**The effective hole mass and effective electron mass of crystals that contain selenium**

For 9 crystals that contain selenium I calculated the effective hole mass and effective electron mass with revPBE, using GPAW 26.7.0, and the following table sets out the results. The crystal structures had been relaxed beforehand with a different method, r2SCAN. The column with the mean atomic mass needs no calculation, since the formula already fixes it.

| crystal | structure | mean atomic mass (u) | hole mass (mₑ) | electron mass (mₑ) |
|---|---|---|---|---|
| Y3BiSe2O4 | Amm2 | 69.76 | 0.627 | 0.93 |
| Lu3AsSe3 | R3m | 119.53 | 0.467 | 0.54 |
| Tl3AsSe3 | R3m | 132.14 | 0.417 | 0.34 |
| CdPbSe2 | P-4m2 | 119.39 | 0.719 | 0.31 |
| MgCdSeS | Pmm2 | 61.94 | 0.423 | 0.18 |
| MgZnCd2Se4 | Imm2 | 78.80 | 0.289 | 0.11 |
| Zn3HgTeSe3 | Cm | 95.16 | 0.194 | 0.06 |
| Zn3HgTe2Se2 | Cm | 101.23 | 0.159 | 0.06 |
| Zn3HgTe3Se | Cm | 107.31 | 0.158 | 0.06 |

The effective hole mass ranges from 0.158 mₑ for Zn3HgTe3Se up to 0.719 mₑ for CdPbSe2. Broadly, I see effective hole mass and effective electron mass rising and falling together here, in the sense that a larger effective hole mass tends to come with a larger effective electron mass. I would point to CdPbSe2 and Lu3AsSe3 as a case that goes against this. Although CdPbSe2 has the larger effective hole mass (0.719 mₑ, compared with 0.467 mₑ), its effective electron mass (0.31 mₑ) is smaller than that of Lu3AsSe3 (0.54 mₑ).